## Calculated Fermi velocity and density for crystals of space group Imm2

We ran PBE calculations in VASP 6.6.1 for 8 crystals of space group Imm2. The table gives the resulting Fermi velocity and density for each of them.

\begin{tabular}{lrr}
\hline
crystal & mean Fermi velocity (×10⁵ m/s) & density (g/cm³) \\
\hline
TaWN2 & 5.4 & 15.3 \\
HfTaN2 & 3.0 & 14.1 \\
CoNiPt & 3.1 & 13.7 \\
WMoN2 & 5.8 & 12.4 \\
AlCuPt & 9.1 & 11.4 \\
VNiCu & 3.3 & 8.1 \\
TaAl3 & 6.6 & 6.6 \\
Ti3Nb & 2.6 & 5.6 \\
\hline
\end{tabular}

Knowing the Fermi velocity of a crystal here does not tell you much about its density. Of all crystals here, Ti3Nb comes out with the lowest density, 5.6 g/cm³. At the other end is TaWN2, with 15.3 g/cm³. Splitting the table helps here: the 3 crystals that contain nitrogen have an average density of 13.9 g/cm³, the other crystals one of 9.1 g/cm³.

Keep in mind that volumes from PBE tend to be slightly larger than measured ones, which makes the densities slightly too low.